**Calculated density of states near the Fermi level and Fermi velocity of crystals that contain silicon**

Using FLEUR MaX-R8.1 at the LDA level, we obtained the density of states near the Fermi level and Fermi velocity of 10 crystals that contain silicon, as listed below. For the geometries, we relied on an earlier relaxation with PBEsol. Only the mean atomic mass is derived from the formula, not from the calculations.

| crystal | structure | DOS within 0.2 eV of the Fermi level (states/eV per atom) | mean Fermi velocity (×10⁵ m/s) | mean atomic mass (u) |
|---|---|---|---|---|
| PdSi | I-4m2 | 0.54 | 6.83 | 67.3 |
| HgSiBi2 | P3m1 | 0.51 | 4.60 | 161.7 |
| SiGe | I-4m2 | 0.36 | 13.13 | 50.4 |
| Nb3Si | Cu3Au type | 1.02 | 3.39 | 76.7 |
| PdPtSi | half-Heusler | 0.46 | 6.36 | 109.9 |
| RuSi | R-3m | 0.53 | 6.30 | 64.6 |
| Pt2Si | antifluorite | 0.58 | 5.03 | 139.4 |
| SiPbAs2 | R3m | 0.46 | 6.52 | 96.3 |
| TaSi2 | I4/mmm | 0.28 | 7.59 | 79.0 |
| TiSi2 | I4/mmm | 0.78 | 4.25 | 34.7 |

Among the crystals listed, the highest Fermi velocity is found for SiGe, at 13.13 ×10⁵ m/s, while Nb3Si has the lowest, at 3.39 ×10⁵ m/s. There is a clear tendency for the density of states near the Fermi level to be lower in crystals whose Fermi velocity is higher. Exceptions do occur. PdSi has a higher Fermi velocity than HgSiBi2 (6.83 ×10⁵ m/s against 4.60 ×10⁵ m/s), yet its density of states near the Fermi level is higher (0.54 states/eV per atom against 0.51 states/eV per atom).